This entry records the band gap and effective electron mass of 6 crystals of three elements. The values came from revPBE+D3(BJ) calculations run in CP2K. Structures used here came from an earlier relaxation with PBE+D3(BJ).

| crystal | structure | band gap (eV) | electron mass (mₑ) |
|---|---|---|---|
| Ga4TeSe3 | P3m1 | 0.50 | 0.094 |
| GaIn3Se4 | Cm | 0.38 | 0.082 |
| Mg4H2O5 | P-3m1 | 4.63 | 0.405 |
| AlB5N6 | R32 | 3.76 | 0.990 |
| GaIn3Se4 | Pm | 0.40 | 0.082 |
| SrH4O3 | Pmc2_1 | 4.62 | 0.488 |

At the top of the range for band gap stood Mg4H2O5 with 4.63 eV, and at the bottom stood GaIn3Se4 (Cm) with 0.38 eV. Crystals with a larger effective electron mass mostly had a larger band gap as well. AlB5N6 and Mg4H2O5 were one exception. Although AlB5N6 had the larger effective electron mass (0.990 mₑ, against 0.405 mₑ for Mg4H2O5), its band gap of 3.76 eV was smaller than the 4.63 eV of Mg4H2O5. The mean band gap was 0.43 eV among the 3 crystals that contain selenium and 4.34 eV among the rest.